The outward shift of the neighbours and maximum shift of a host atom of 19 nitrogen vacancies were computed with MACE, using MACE-MPA-0, and are shown in the following table.

| crystal | crystal structure | defect | mean outward shift of neighbours (Å) | max. shift of a host atom (Å) |
|---|---|---|---|---|
| HfSi4GeN8 | Pm | N vacancy (site 8 of 8), cell of 41 atoms | -0.20 | 0.205 |
| HfSi2GeSn2N8 | Pm | N vacancy (site 1 of 8), cell of 27 atoms | -0.16 | 0.267 |
| In6PN5 | P3m1 | N vacancy (site 3 of 5), cell of 35 atoms | -0.14 | 0.627 |
| AlIn2N3 | Cm | N vacancy (site 4 of 6), cell of 23 atoms | -0.14 | 0.210 |
| AlGa2In3N6 | P31m | N vacancy (next to 1 Ga and 3 In), cell of 35 atoms | -0.12 | 0.222 |
| MgSiN2 | Pna2_1 | N vacancy (site 2 of 2), cell of 31 atoms | -0.09 | 0.102 |
| Al5BN6 | R3 | N vacancy (site 4 of 4), cell of 47 atoms | -0.08 | 0.115 |
| AlGa5N6 | Cm | N vacancy (site 1 of 6), cell of 35 atoms | -0.07 | 0.178 |
| Si3N4 | P31c | N vacancy (site 1 of 4), cell of 27 atoms | -0.07 | 0.089 |
| TaW7N8 | Pm | N vacancy (site 8 of 8), cell of 31 atoms | -0.06 | 0.096 |
| AlGa5PN5 | R3 | N vacancy (site 3 of 3), cell of 23 atoms | -0.02 | 0.229 |
| Ta2NbN3 | R32 | N vacancy, cell of 23 atoms | -0.01 | 0.031 |
| Zr3N2 | R-3c | N vacancy, cell of 29 atoms | 0.06 | 0.078 |
| Ge3Sn3N8 | R3 | N vacancy (next to 3 Ge), cell of 27 atoms | 0.08 | 0.329 |
| Sc4InN5 | Immm | N vacancy (site 2 of 3), cell of 29 atoms | 0.08 | 0.152 |
| TiNbCN | P4/mmm | N vacancy, cell of 31 atoms | 0.10 | 0.129 |
| YSc2N3 | P2/m | N vacancy (site 3 of 4), cell of 23 atoms | 0.10 | 0.137 |
| AlGaB4N6 | Cm | N vacancy (site 4 of 6), cell of 35 atoms | 0.18 | 0.601 |
| Al2In2PN3 | Pm | N vacancy (site 1 of 3), −2.4% biaxial strain in the (001) plane, cell of 31 atoms | 0.29 | 2.875 |

The largest outward shift of the neighbours in the table belongs to the N vacancy in Al2In2PN3, at 0.29 Å. The smallest belongs to the N vacancy in HfSi4GeN8, at -0.20 Å. In this table, the outward shift of the neighbours and the maximum shift of a host atom show no clear relation. If we separate the 4 crystals that contain silicon from the rest, their mean outward shift of the neighbours is -0.13 Å, against 0.02 Å for the rest.